# Crystals of space group C2 that contain arsenic: formation energy and density

The table below lists the formation energy and density of 19 crystals of space group C2 that contain arsenic, as calculated with r2SCAN in the unnamed plane-wave code. No calculation enters the mean atomic mass, which is determined by the formula of each crystal.

<table>
<tr><th>crystal</th><th>formation energy (eV/atom)</th><th>density (g/cm³)</th><th>mean atomic mass (u)</th></tr>
<tr><td>AuSnAs</td><td>-0.104</td><td>8.58</td><td>130.20</td></tr>
<tr><td>HfTiGa2As2</td><td>-0.563</td><td>8.47</td><td>85.94</td></tr>
<tr><td>Nb3AsP2</td><td>-0.997</td><td>6.97</td><td>69.26</td></tr>
<tr><td>Ga3In2As2N3</td><td>-0.259</td><td>6.18</td><td>63.07</td></tr>
<tr><td>Ga3In2As3N2</td><td>-0.281</td><td>5.96</td><td>69.16</td></tr>
<tr><td>Ga3In2As5</td><td>-0.422</td><td>5.43</td><td>81.34</td></tr>
<tr><td>Cd2Ge2As3P</td><td>-0.157</td><td>5.30</td><td>78.23</td></tr>
<tr><td>Zn2Sn2As3P</td><td>-0.265</td><td>5.27</td><td>77.99</td></tr>
<tr><td>Al4GaIn5Sb8As2</td><td>-0.269</td><td>5.07</td><td>93.78</td></tr>
<tr><td>Al2GaIn2Sb4As</td><td>-0.270</td><td>5.05</td><td>91.53</td></tr>
<tr><td>Cd2Sn2AsP3</td><td>-0.184</td><td>4.99</td><td>78.76</td></tr>
<tr><td>Cd2Ge2AsP3</td><td>-0.164</td><td>4.83</td><td>67.24</td></tr>
<tr><td>Cd2SiGeAs2P2</td><td>-0.200</td><td>4.81</td><td>67.17</td></tr>
<tr><td>MgZnSi2Sb2As2</td><td>-0.169</td><td>4.39</td><td>67.40</td></tr>
<tr><td>Cd2Si2AsP3</td><td>-0.267</td><td>4.26</td><td>56.10</td></tr>
<tr><td>GaB6As</td><td>0.004</td><td>4.04</td><td>26.19</td></tr>
<tr><td>Ga3As2PO12</td><td>-1.871</td><td>3.99</td><td>32.33</td></tr>
<tr><td>Mg2GeSnAs2P2</td><td>-0.392</td><td>3.78</td><td>56.47</td></tr>
<tr><td>MgCdSi2As2P2</td><td>-0.359</td><td>3.77</td><td>50.58</td></tr>
</table>

With 8.58 g/cm³, AuSnAs shows the highest density of the set, while MgCdSi2As2P2, with 3.77 g/cm³, shows the lowest. The density and the mean atomic mass tend to increase together: where the density is higher, the mean atomic mass is mostly higher too. The tendency does not hold for Ga3In2As2N3 and Cd2Sn2AsP3. With a density of 6.18 g/cm³, Ga3In2As2N3 exceeds Cd2Sn2AsP3 (4.99 g/cm³) in this respect, but its mean atomic mass of 63.07 u is lower than that of Cd2Sn2AsP3, which is 78.76 u. The density of Cd2Sn2AsP3 is below that of Ga3In2As2N3 even though its atoms are heavier. This follows from the volume per atom, which is 26.188 Å³ for Cd2Sn2AsP3 and 16.933 Å³ for Ga3In2As2N3. Separating the 3 crystals that contain magnesium from the others gives mean density values of 3.98 g/cm³ and 5.58 g/cm³ respectively. In the series Cd2Si2AsP3 4.26 g/cm³, Cd2Ge2AsP3 4.83 g/cm³, Cd2Sn2AsP3 4.99 g/cm³, in which one element is replaced by the next member of its group, the density increases at every step. Whether each of these crystals can actually be synthesized is not shown by such calculations. Some are known only as hypothetical structures.